### Density of states near the Fermi level, maximum shift of a host atom and outward shift of the neighbours for a set of point defects in crystals that contain nickel

Calculations with r2SCAN in VASP 6.6.1 provided the density of states near the Fermi level, maximum shift of a host atom and outward shift of the neighbours of the 17 point defects in crystals that contain nickel in the table.

| crystal | crystal structure | defect | DOS within 0.4 eV of the Fermi level (states/eV per atom) | max. shift of a host atom (Å) | mean outward shift of neighbours (Å) |
|---|---|---|---|---|---|
| CoNiSi4 | P4/mmm | Co vacancy, cell of 23 atoms | 0.202 | 0.22 | -0.01 |
| Al3Ni4Sn | Im-3m | Al-on-Ni antisite, cell of 32 atoms | 0.287 | 0.11 | 0.10 |
| Al5Ni2 | P6_3/mmc | Al-on-Ni antisite (12-fold site), cell of 28 atoms | 0.315 | 0.24 | 0.05 |
| Co3NiSi8 | Pm-3m | Si vacancy, cell of 23 atoms | 0.347 | 0.03 | -0.01 |
| Al5Ni | P2/m | Ni-on-Al antisite (next to 8 Al and 4 Ni), cell of 36 atoms | 0.347 | 0.20 | -0.04 |
| Al3Ni | Pmmm | Ni-on-Al antisite (next to 10 Al and 2 Ni), cell of 32 atoms | 0.364 | 0.10 | -0.06 |
| YNi2B2C | I4/mmm | C vacancy, cell of 29 atoms | 0.409 | 0.16 | 0.16 |
| Al4Ni3Pt | P4/mmm | Pt-on-Al antisite (13-fold site), cell of 32 atoms | 0.433 | 0.16 | 0.06 |
| Al3NiRh2 | P-3m1 | Rh vacancy, cell of 35 atoms | 0.449 | 0.09 | -0.08 |
| NiSbS | P2_13 | S vacancy, cell of 23 atoms | 0.453 | 0.43 | -0.04 |
| Co2NiS4 | spinel | S-on-Ni antisite, cell of 28 atoms | 0.545 | 0.21 | 0.18 |
| LaNi2Si | R-3m | La vacancy, cell of 31 atoms | 0.648 | 0.22 | -0.01 |
| Ni3PdRu4Si4 | Pm | Ru vacancy (site 1 of 4), cell of 23 atoms | 0.653 | 0.26 | -0.04 |
| TlNi2Se2 | I4/mmm | Se-on-Ni antisite, cell of 25 atoms | 0.714 | 0.76 | 0.48 |
| FeNi2Pd | P4/mmm | Ni-on-Fe antisite, cell of 32 atoms | 0.719 | 0.01 | 0.00 |
| CoNi3 | Cmmm | Ni-on-Co antisite, cell of 32 atoms | 1.038 | 0.01 | 0.00 |
| NiCu | R-3m | Cu vacancy, cell of 31 atoms | 1.170 | 0.05 | -0.03 |

For the Se-on-Ni antisite in TlNi2Se2 and the Ni-on-Fe antisite in FeNi2Pd, the density of states near the Fermi level differs only slightly (0.714 states/eV per atom against 0.719 states/eV per atom), whereas the maximum shift of a host atom differs considerably (0.76 Å against 0.01 Å). The density of states near the Fermi level and the maximum shift of a host atom show no systematic relation here.